## Crystals of space group Cm that contain oxygen and their calculated band gaps

Calculations with WC in GPAW give the band gaps for the 8 crystals of space group Cm that contain oxygen in the table below. The crystal structures used here had been relaxed beforehand with PBEsol. The mean atomic mass is not a result of the calculations. It follows directly from the formula of each crystal.

| crystal | band gap (eV) | mean atomic mass (u) |
|---|---|---|
| Sc2AlGaO6 | 3.90 | 28.26 |
| AlGa3O6 | 2.66 | 33.21 |
| ScGa3O6 | 2.72 | 35.01 |
| AlGaIn2O6 | 1.81 | 42.23 |
| Zn4S3O | 0.67 | 46.71 |
| Ta2NbSbO10 | 2.24 | 52.61 |
| Zn4Se3O | 0.00 | 64.30 |
| Zn4Te3O | 0.91 | 82.54 |

The band gap is largest for Sc2AlGaO6, at 3.90 eV, and smallest for Zn4Se3O, at 0.00 eV. As a rule of thumb, a larger band gap goes with a lower mean atomic mass in this table, with some exceptions. One exception: ScGa3O6 has a larger band gap than AlGa3O6 (2.72 eV against 2.66 eV), while its mean atomic mass is higher (35.01 u against 33.21 u). In Zn4S3O 0.67 eV, Zn4Se3O 0.00 eV, Zn4Te3O 0.91 eV, one element moves down its group, but the band gap does not follow a steady rise or fall.